# Calculated density of states near the Fermi level and maximum shift of a host atom of point defects in crystals that contain palladium

Calculated values of density of states near the Fermi level and maximum shift of a host atom for 8 point defects in crystals that contain palladium follow. Method: PBEsol. Program: Quantum ESPRESSO 7.5.

```
crystal	crystal structure	defect	DOS within 0.4 eV of the Fermi level (states/eV per atom)	max. shift of a host atom (Å)
MnPd	P4/mmm	Mn vacancy, cell of 31 atoms	0.6	0.0
Fe2PdPt	I4/mmm	Pt vacancy, cell of 31 atoms	0.8	0.1
Pd3Ru	P6_3/mmc	B interstitial, cell of 25 atoms	1.4	0.1
TiPdGe	P-62m	Pd-on-Ge antisite (next to 6 Pd and 3 Ti), cell of 27 atoms	0.7	0.1
Al3Pd2	P-3m1	Al-on-Pd antisite, cell of 30 atoms	0.2	0.2
PdTe	NiAs type	Pd interstitial, cell of 33 atoms	0.5	0.2
SrPd2	cubic Laves	N interstitial, cell of 25 atoms	0.4	0.3
BaPd2	cubic Laves	Ba vacancy, cell of 23 atoms	0.3	0.4
```

Maximum shift of a host atom and density of states near the Fermi level tend to run opposite ways: a larger maximum shift of a host atom mostly means a lower density of states near the Fermi level. Against this, the Pt vacancy in Fe2PdPt has a larger maximum shift of a host atom than the Mn vacancy in MnPd (0.1 Å against 0.0 Å) but a higher density of states near the Fermi level (0.8 states/eV per atom against 0.6 states/eV per atom). The largest maximum shift of a host atom belongs to the Ba vacancy in BaPd2 (0.4 Å), the smallest maximum shift of a host atom to the Mn vacancy in MnPd (0.0 Å).